For 7 crystals of two elements, the volume per atom, basal-plane product of resistivity and mean free path, density and density of states near the Fermi level were calculated with LAK, using VASP 6.6.1, and are summarised in the table.

| crystal | structure | volume per atom (Å³) | basal-plane product of resistivity and mean free path (×10⁻¹⁶ Ω m²) | density (g/cm³) | DOS within 0.2 eV of the Fermi level (states/eV per atom) |
|---|---|---|---|---|---|
| IrRu | WC type | 14.3 | 5.235 | 17.0 | 0.9 |
| PtRu | WC type | 15.1 | 5.698 | 16.3 | 1.4 |
| LiAs | P4/mmm | 16.4 | 6.884 | 4.1 | 0.2 |
| LiBi | P4/mmm | 25.6 | 8.800 | 7.0 | 0.3 |
| TiAl | P4/mmm | 16.4 | 8.857 | 3.8 | 0.8 |
| MoC | WC type | 10.6 | 17.267 | 8.5 | 0.2 |
| WC | WC type | 10.5 | 40.652 | 15.5 | 0.1 |

Crystals with a higher density of states near the Fermi level tend to have a smaller basal-plane product of resistivity and mean free path, though not without exceptions. The tendency does not hold for TiAl compared with LiAs. With density of states near the Fermi level values of 0.8 states/eV per atom and 0.2 states/eV per atom, their basal-plane products of resistivity and mean free path are 8.857 ×10⁻¹⁶ Ω m² and 6.884 ×10⁻¹⁶ Ω m², so the basal-plane product of resistivity and mean free path of TiAl is larger. Values of the basal-plane product of resistivity and mean free path range from 5.235 ×10⁻¹⁶ Ω m² for IrRu to 40.652 ×10⁻¹⁶ Ω m² for WC.